Below are the outward shift of the neighbours, maximum shift of a host atom and density of states near the Fermi level of 10 point defects in crystals that contain hafnium. The values are results of PBE calculations carried out with VASP 6.6.1.

```
crystal    crystal structure                                      defect  mean outward shift of neighbours (Å)  max. shift of a host atom (Å)  DOS within 0.4 eV of the Fermi level (states/eV per atom)
ZrHfC2                  R-3m         Hf-on-Zr antisite, cell of 28 atoms                                 −0.01                          0.013                                                      0.155
Hf2TaNbC4               P2/m         Ta-on-Nb antisite, cell of 32 atoms                                 −0.01                          0.011                                                      0.286
HfTiCN                   R3m           C-on-N antisite, cell of 28 atoms                                 −0.01                          0.020                                                      0.284
Zr2Hf2N3                 R3m  N vacancy (next to 6 Zr), cell of 27 atoms                                  0.04                          0.058                                                      0.484
HfNb2VC4                 R3m  Nb vacancy (site 1 of 2), cell of 31 atoms                                  0.02                          0.101                                                      0.343
Zr2HfN3                P-3m1  N vacancy (next to 6 Zr), cell of 23 atoms                                  0.04                          0.044                                                      0.354
Zr2Hf3N5                C2/m         Hf-on-Zr antisite, cell of 30 atoms                                 −0.04                          0.049                                                      0.322
Zr2HfTiN2               Amm2                Hf vacancy, cell of 23 atoms                                  0.08                          0.161                                                      0.632
HfTi3CN3              P4/mmm         Ti-on-Hf antisite, cell of 32 atoms                                 −0.03                          0.056                                                      0.390
Hf3TiN4               I4/mmm                Ti vacancy, cell of 31 atoms                                  0.09                          0.096                                                      0.319
```

The maximum shift of a host atom and the density of states near the Fermi level tend to increase together: crystals with a larger maximum shift of a host atom mostly have a higher density of states near the Fermi level. The trend is broken by the Ti vacancy in Hf3TiN4 and the N vacancy in Zr2HfN3. With 0.096 Å, the Ti vacancy in Hf3TiN4 has a larger maximum shift of a host atom than the N vacancy in Zr2HfN3 with 0.044 Å, but the density of states near the Fermi level of the Ti vacancy in Hf3TiN4 (0.319 states/eV per atom) is lower than that of the N vacancy in Zr2HfN3 (0.354 states/eV per atom). The same kind of exception occurs for the Nb vacancy in HfNb2VC4 and the N vacancy in Zr2Hf2N3. Although the Nb vacancy in HfNb2VC4 has the larger maximum shift of a host atom of the two (0.101 Å against 0.058 Å), its density of states near the Fermi level is lower: 0.343 states/eV per atom against 0.484 states/eV per atom. The Hf vacancy in Zr2HfTiN2 has the highest density of states near the Fermi level (0.632 states/eV per atom) and the Hf-on-Zr antisite in ZrHfC2 the lowest (0.155 states/eV per atom).